This table lists the volume per atom and lattice parameter c of 7 crystals of space group P2_1/m that contain nitrogen. The values were calculated with PET-OMat-S+D3(BJ) in UPET.

```
crystal,volume per atom (Å³),c (Å)
Sc3InN4,11.6,10.602
Sc3AlN4,10.5,10.257
BaCSNCl,23.2,8.684
GeSn2N4,15.3,8.651
Ge2SnN4,13.9,8.373
Ge2SiN4,11.8,7.917
Si2GeN4,11.1,7.781
```

Knowing the lattice parameter c of a crystal in this table does not help much to guess its volume per atom.